Calculated formation energy and net spin moment per atom are given for 7 crystals that contain cobalt, using PBEsol as implemented in GPAW. Mean atomic mass is derived from composition, not from the calculations.

| crystal | structure | mean atomic mass (u) | formation energy (eV/atom) | net moment per atom (μB) |
|---|---|---|---|---|
| CdFe2Co4Si | R-3m | 60.99 | -0.1129 | 1.3 |
| Co7Pd2Sn3 | P3m1 | 81.79 | 0.0067 | 0.8 |
| Fe2CoPd | Cmmm | 69.26 | 0.0365 | 1.9 |
| Co2AuSn | P4/mmm | 108.39 | 0.0924 | 0.3 |
| Fe2Co2NiPd | P3m1 | 65.78 | 0.0949 | 1.6 |
| Co5Ru3 | P3m1 | 74.73 | 0.1182 | 0.8 |
| NbCo3Ru2 | P3m1 | 78.64 | 0.1828 | 0.5 |

Crystals with a larger net spin moment per atom tend to have a lower mean atomic mass. This does not hold for Fe2CoPd and CdFe2Co4Si: Fe2CoPd has the larger net spin moment per atom (1.9 μB against 1.3 μB), but its mean atomic mass is higher (69.26 u against 60.99 u).